Scope: 17 point defects in crystals that contain tungsten. Quantities: density of states near the Fermi level and distance to the site's neighbours. All were calculated with r2SCAN in the unnamed plane-wave code.

```
crystal     crystal structure                                                              defect  DOS within 0.4 eV of the Fermi level (states/eV per atom)  mean distance to neighbours (Å)
Ta15W                   Pm-3m                                          Zr-doped, cell of 32 atoms                                                      1.223                             2.94
W2MoN3                   P3m1                                          In-doped, cell of 48 atoms                                                      0.589                             2.33
WMo2                     C2/m                                                              25% Pb                                                      0.582                             2.85
TaW2                     Fmmm                   4.17% Nb, −1.2% biaxial strain in the (001) plane                                                      0.497                             2.96
WC                       Immm  O-doped, −1.5% biaxial strain in the (110) plane, cell of 32 atoms                                                      0.487                             2.39
IrWO4                  I4_1md                                                            12.5% Sb                                                      0.439                             2.17
W                       Pm-3n                                                            3.12% Ti                                                      0.413                             2.93
Zr2W2C3                   R3m                                          Cl-doped, cell of 28 atoms                                                      0.359                             2.55
WSiC2                     R3m                                           B-doped, cell of 28 atoms                                                      0.313                             1.72
NbAl6W                 P4/mmm                                                            8.33% Zn                                                      0.277                             2.77
WN                    WC type                                          La-doped, cell of 36 atoms                                                      0.247                             2.47
WMoSi2Ge2                Amm2                                                            16.7% Hf                                                      0.217                             2.71
WSiGe                    I4mm                                                            11.1% In                                                      0.214                             2.75
Al10WMo                  P312                                          In-doped, cell of 48 atoms                                                      0.184                             2.84
W2MoSi4Ge2               Imm2                                          Bi-doped, cell of 27 atoms                                                      0.168                             2.77
W3MoSi8                  C2/m                                          Sn-doped, cell of 36 atoms                                                      0.105                             2.70
WB3                      R-3m                                                             12.5% V                                                      0.092                             2.30
```

The density of states near the Fermi level does not follow the distance to the site's neighbours in any clear way in this set. TaW2 with 4.17% Nb has the largest distance to the site's neighbours in the table, at 2.96 Å. B-doped WSiC2 has the smallest, at 1.72 Å. The distance to the site's neighbours of In-doped W2MoN3 is 2.33 Å, close to the 2.30 Å of WB3 with 12.5% V. The density of states near the Fermi level is not close: 0.589 states/eV per atom for In-doped W2MoN3, 0.092 states/eV per atom for WB3 with 12.5% V.